Calculated values, PET-MAD-S 1.6 in UPET: mean nearest-neighbour distance and surface energy for 7 films that contain fluorine, one row per crystal.

<table>
<tr><th>crystal</th><th>crystal structure</th><th>film</th><th>mean nearest-neighbour distance (Å)</th><th>surface energy (J/m²)</th></tr>
<tr><td>KGaF4(100)</td><td>I-4m2</td><td>3.7 Å</td><td>1.9574</td><td>0.276</td></tr>
<tr><td>Sr2NF(11-20)</td><td>R-3m</td><td>7.6 Å</td><td>2.4295</td><td>0.984</td></tr>
<tr><td>Cs2AgF4(001)</td><td>I4/mmm</td><td>22.2 Å</td><td>2.4360</td><td>0.144</td></tr>
<tr><td>RhF3(11-20)</td><td>R-3c</td><td>9.8 Å</td><td>1.9482</td><td>1.375</td></tr>
<tr><td>MgF2(110)</td><td>rutile</td><td>9.8 Å</td><td>1.9455</td><td>0.796</td></tr>
<tr><td>Na2BrF(110)</td><td>P4/mmm</td><td>8.4 Å</td><td>2.4857</td><td>−0.030</td></tr>
<tr><td>PbF2(010)</td><td>Pnma</td><td>3.9 Å</td><td>2.2867</td><td>0.267</td></tr>
</table>

I get the smallest mean nearest-neighbour distance for MgF2(110) (1.9455 Å) and the largest mean nearest-neighbour distance for Na2BrF(110) (2.4857 Å). As a rough rule, a larger mean nearest-neighbour distance comes with a lower surface energy in these crystals. One exception is Sr2NF(11-20): its mean nearest-neighbour distance is larger than that of KGaF4(100) (2.4295 Å against 1.9574 Å), yet its surface energy is higher (0.984 J/m² against 0.276 J/m²). For KGaF4(100) and RhF3(11-20) the mean nearest-neighbour distance is almost the same (1.9574 Å, 1.9482 Å). The surface energy is not: 0.276 J/m² for KGaF4(100), 1.375 J/m² for RhF3(11-20).